## Computed minimum direct gaps of selected crystals that contain tin

Listed here are 15 crystals that contain tin with their minimum direct gaps. The values were calculated with PBE0, using VASP. The crystal structures had previously been relaxed with PBEsol. The column of mean atomic mass is fixed by the formula of each crystal and is not a computed result.

```
crystal           structure  minimum direct gap (eV)  mean atomic mass (u)
Ca2TiSnO6             Fm-3m                     5.67                    34
Ba2TiSnO6             Fm-3m                     5.40                    54
SrSnO3     cubic perovskite                     4.72                    51
NaSn2BiO6              Cmm2                     4.55                    57
Sr2TiSnO6            P4/mmm                     4.54                    44
HfSnPb2O6              P4mm                     4.46                    81
TiGe2SnO6              P4mm                     4.36                    41
SrSnO3               I4/mcm                     4.24                    51
SnO2                 P3_221                     4.08                    50
ZrTiSn2O6               R3m                     4.05                    47
TiSnO3                 P4mm                     3.98                    43
Cd2GeSnO6                R3                     3.23                    51
Si3Ge2Sn               Imm2                     1.61                    58
Si9Sn                 I-4m2                     1.50                    37
SnPb3Te4               Cmmm                     1.26                   156
```

Within this set, knowing the mean atomic mass of a crystal says little about its minimum direct gap. A mean minimum direct gap of 4.44 eV is found for the 12 crystals that contain oxygen, and one of 1.46 eV for the remainder. In this table the largest minimum direct gap belongs to Ca2TiSnO6 (5.67 eV) and the smallest to SnPb3Te4 (1.26 eV).